We calculated the maximum zone-centre phonon frequency without LO shift and elastic constant C12 of 13 crystals of space group R-3m with PET-OMat-S, using UPET, and collected the results in the table below.

| crystal | max. phonon at Γ, no LO shift (cm⁻¹) | C12 (GPa) |
|---|---|---|
| Ag3Au3Sn2 | 115 | 73.56 |
| ZnSnSe2 | 150 | 48.02 |
| FeCo2Au4 | 215 | 135.26 |
| NbCu | 221 | 186.38 |
| Mn2GaInNi4 | 238 | 107.74 |
| MnAl2CoPt4 | 261 | 171.42 |
| CrFeIr4Ge2 | 288 | 271.17 |
| Ti3Co4Rh | 313 | 158.82 |
| Li2Mg4NiPt | 368 | 41.65 |
| Zr2Hf2TiN5 | 536 | 142.83 |
| Fe2Ni3O5 | 537 | 126.13 |
| AlAgO2 | 666 | 75.28 |
| Nb3Al4C6 | 785 | 143.73 |

Of all entries, CrFeIr4Ge2 has the highest elastic constant C12 (271.17 GPa) and Li2Mg4NiPt the lowest elastic constant C12 (41.65 GPa). Knowing the maximum zone-centre phonon frequency without LO shift of a crystal in this table says little about its elastic constant C12. The 3 crystals that contain iron have a mean elastic constant C12 of 177.52 GPa, the rest one of 114.94 GPa.